**Computed elastic constant C12, band gap, Young's modulus and elastic constant C44 of crystals that contain chlorine**

For each of 6 crystals that contain chlorine, the table gives the elastic constant C12, band gap, Young's modulus and elastic constant C44 as calculated with r2SCAN in GPAW 26.7.0.

| crystal | C12 (GPa) | band gap (eV) | Young's modulus (GPa) | C44 (GPa) |
|---|---|---|---|---|
| CaCl2 (fluorite) | 17 | 5.37 | 40 | 6.43 |
| Rb2PbCl6 (Fm-3m) | 11 | 1.62 | 19 | 9.70 |
| K2PtCl6 (Fm-3m) | 14 | 2.02 | 26 | 12.06 |
| Mg4AsCl5 (P-62m) | 42 | 3.23 | 32 | 17.80 |
| Ca3AsCl3 (Pm-3m) | 13 | 2.20 | 69 | 21.41 |
| Li6CdCl8 (Fm-3m) | 20 | 4.90 | 49 | 22.25 |

Of the crystals in the table, CaCl2 has the largest band gap, at 5.37 eV, and Rb2PbCl6 has the smallest band gap, at 1.62 eV. Where the elastic constant C12 is higher, the band gap is mostly larger too. An exception to this is Mg4AsCl5. Its elastic constant C12 (42 GPa) is higher than that of CaCl2 (17 GPa), yet its band gap (3.23 eV) is smaller than the 5.37 eV of CaCl2.